# Crystals that contain gallium compared by Debye temperature and band gap

The table lists the Debye temperature and band gap of 15 crystals that contain gallium, calculated with PBE in the unnamed plane-wave code.

\begin{tabular}{lrrr}
\hline
crystal & structure & elastic Debye temperature (K) & band gap (eV) \\
\hline
Al3Ga3Sb2As4 & Cm & 315.8 & 0.46 \\
ScAl2GaIn2N6 & Cm & 517.2 & 1.45 \\
Ga3InN4 & P-43m & 525.0 & 0.84 \\
Ca3Al2GaSb & Imm2 & 318.3 & 0.00 \\
Sr2GaSbO6 & P4/mmm & 543.1 & 0.30 \\
GaAlAs2 & Pmn2\_1 & 351.0 & 0.94 \\
Ga4BiSb3 & I4mm & 131.6 & 0.00 \\
Ga2InAs2P & P3m1 & 304.2 & 0.00 \\
GaAlN2 & P-4m2 & 721.1 & 2.65 \\
Sr6GaN5 & P6\_3/mcm & 303.6 & 0.31 \\
ScGa5N6 & P3m1 & 553.9 & 1.87 \\
Sr6AlGaN6 & P-6 & 354.1 & 0.55 \\
Al3GaIn2P6 & P3m1 & 398.2 & 1.13 \\
GaIn3As2P2 & R3m & 277.9 & 0.00 \\
GaN & P6\_3/mmc & 536.0 & 1.15 \\
\hline
\end{tabular}

As the band gap rises, the Debye temperature mostly rises too, though not in every case. Despite a band gap of 0.94 eV, larger than the 0.30 eV of Sr2GaSbO6, GaAlAs2 has a Debye temperature of 351.0 K, which is lower than the 543.1 K of Sr2GaSbO6. The 7 crystals that contain nitrogen have a mean band gap of 1.26 eV, the others 0.35 eV.

Band gaps calculated with PBE are usually smaller than measured ones. As with all such calculations, it remains open whether all of these crystals can be made. Several exist only on paper.